### Calculated formation energy, density of states near the Fermi level and volume per atom for crystals of space group Pm

Below are formation energy, density of states near the Fermi level and volume per atom of 7 crystals of space group Pm. All values come from PBEsol calculations run in VASP.

```
crystal	formation energy (eV/atom)	DOS within 0.2 eV of the Fermi level (states/eV per atom)	volume per atom (Å³)
TaNbSe5	-0.375	0.595	27.58
Co3PtSi2Ge2	-0.496	0.418	12.91
Ni3Pt3Si2Ge	-0.569	0.245	13.00
Co3NiSi2Ge2	-0.471	0.390	12.16
NiPdIr2Si4	-0.676	0.264	13.73
Co3PdSi2Ge2	-0.461	0.380	12.82
NiPd4PtSi3	-0.672	0.243	13.57
```

Where the density of states near the Fermi level is higher, the formation energy is higher in most cases. The comparison between Co3PtSi2Ge2 and Co3PdSi2Ge2 breaks the pattern. The density of states near the Fermi level is 0.418 states/eV per atom for Co3PtSi2Ge2 and 0.380 states/eV per atom for Co3PdSi2Ge2, but the formation energy of Co3PtSi2Ge2, -0.496 eV/atom, is lower than the -0.461 eV/atom found for Co3PdSi2Ge2.